## Computed elastic constants C12 for a set of crystals that contain selenium

For 10 crystals that contain selenium, the elastic constants C12 were determined by calculation. The method was PET-OMat-S and the code was UPET 0.3.1. The mean atomic mass listed in the table is obtained from the composition alone and not from the calculations.

| crystal | C12 (GPa) | mean atomic mass (u) |
|---|---|---|
| V2SeS (P-6m2) | 33 | 53 |
| Li3SbSe3 (R-3) | 14 | 54 |
| Zn4TeSeS2 (P-4m2) | 23 | 67 |
| Cr2NiSe4 (spinel) | 59 | 68 |
| Zn8Te3SeS4 (P3m1) | 41 | 70 |
| Sn3SeS2 (P-3m1) | 32 | 83 |
| SnPbSeS (R3m) | 26 | 109 |
| Cd2Hg6Se3S5 (P3m1) | 38 | 114 |
| Hg4TeSeS2 (P3m1) | 33 | 134 |
| HgPbTeSe (R3m) | 28 | 154 |

The data provide no clear evidence of a correlation between the elastic constant C12 and the mean atomic mass. Cr2NiSe4 shows the highest elastic constant C12 of the set (59 GPa). At the other end lies Li3SbSe3, with 14 GPa.